## Computed minimum direct gap and mean nearest-neighbour distance for crystals of space group R3m

The table below lists the minimum direct gap and mean nearest-neighbour distance of 12 crystals of space group R3m, as calculated with LDA in SIESTA 5.4.2.

| crystal | minimum direct gap (eV) | mean nearest-neighbour distance (Å) |
|---|---|---|
| LiYNCl | 3.405 | 2.361 |
| Al5AsP4 | 2.213 | 2.364 |
| Mg2TeSe | 1.727 | 2.622 |
| MoSeS | 1.714 | 2.438 |
| AlGa4AsP4 | 1.327 | 2.355 |
| Ga7As3P4 | 1.163 | 2.365 |
| Si3Ge | 1.078 | 2.359 |
| Sc2Cd3O6 | 0.987 | 2.104 |
| Sc2HgTe2S2 | 0.950 | 2.609 |
| Ga3In2P5 | 0.883 | 2.382 |
| Al5Sb2As2P | 0.598 | 2.477 |
| Zn5Te2SeS2 | 0.347 | 2.395 |

Of the crystals in the table, Mg2TeSe has the largest mean nearest-neighbour distance, at 2.622 Å, and Sc2Cd3O6 has the smallest, at 2.104 Å. No clear relation between mean nearest-neighbour distance and minimum direct gap is apparent in this table. LiYNCl and Si3Ge have almost equal mean nearest-neighbour distances, 2.361 Å and 2.359 Å. Their minimum direct gaps, however, are clearly different: 3.405 eV and 1.078 eV.